**Comparing effective hole mass, volume per atom and effective electron mass among crystals that contain hydrogen**

The table below lists the effective hole mass, volume per atom and effective electron mass of 7 crystals that contain hydrogen. All values were calculated with r2SCAN in the unnamed plane-wave code.

| crystal | hole mass (mₑ) | volume per atom (Å³) | electron mass (mₑ) |
|---|---|---|---|
| NaCuH2S2 (C2) | 1.940 | 19.403 | 0.63 |
| NaLiH4N2 (Fdd2) | 1.419 | 9.281 | 0.48 |
| La2HSe2F (P-6m2) | 1.012 | 20.573 | 0.44 |
| K2Na2H4Se3S (Cm) | 0.903 | 22.637 | 0.36 |
| MoSiH2O6 (R-3) | 0.897 | 7.483 | 1.28 |
| Cd2HF3 (Pn-3m) | 0.842 | 12.783 | 0.86 |
| Sr2Al3Ge3PbH3 (R3) | 0.621 | 19.571 | 0.27 |

Broadly speaking, the volume per atom decreases as the effective electron mass increases in this set, so that a larger effective electron mass generally means a smaller volume per atom. The trend does not hold for NaCuH2S2 and NaLiH4N2. Although the effective electron mass of NaCuH2S2 is larger (0.63 mₑ compared with 0.48 mₑ), its volume per atom of 19.403 Å³ is larger than the 9.281 Å³ of NaLiH4N2.